### The lattice parameter a and transverse speed of sound of crystals of space group F-43m that contain oxygen, calculated

This table holds lattice parameter a and transverse speed of sound of 13 crystals of space group F-43m that contain oxygen, all worked out by calculation in LAMMPS 22 Jul 2025 with rigid-ion Morse.

| crystal | a (Å) | transverse speed of sound (km/s) |
|---|---|---|
| MgAl4CoO8 | 8.0684 | 4.50 |
| SiGeO4 | 7.6784 | 4.12 |
| BaSrZrTiO6 | 8.1304 | 3.99 |
| MgCr4NiO8 | 8.3844 | 3.94 |
| BaSrZrSnO6 | 8.2743 | 3.92 |
| BaSrZrGeO6 | 8.0318 | 3.92 |
| TiZn4SiO8 | 8.2359 | 3.91 |
| Mg4TiSnO8 | 8.5672 | 3.85 |
| BaSrTiSnO6 | 8.0578 | 3.83 |
| CaMgCr4O8 | 8.6176 | 3.30 |
| CaCr4CoO8 | 8.6162 | 3.18 |
| Mg4ZrSnO8 | 8.7440 | 2.76 |
| GeSnO4 | 8.3977 | 2.67 |

Crystals with a larger lattice parameter a mostly have a lower transverse speed of sound. Not every pair follows the tendency. MgCr4NiO8 has a larger lattice parameter a than BaSrTiSnO6 (8.3844 Å and 8.0578 Å), but its transverse speed of sound is higher (3.94 km/s and 3.83 km/s).

Of the crystals listed, MgAl4CoO8 has the highest transverse speed of sound (4.50 km/s). The lowest belongs to GeSnO4 (2.67 km/s). The lattice parameter a hardly differs between MgCr4NiO8 and GeSnO4, 8.3844 Å and 8.3977 Å. Their transverse speed of sound does: 3.94 km/s and 2.67 km/s.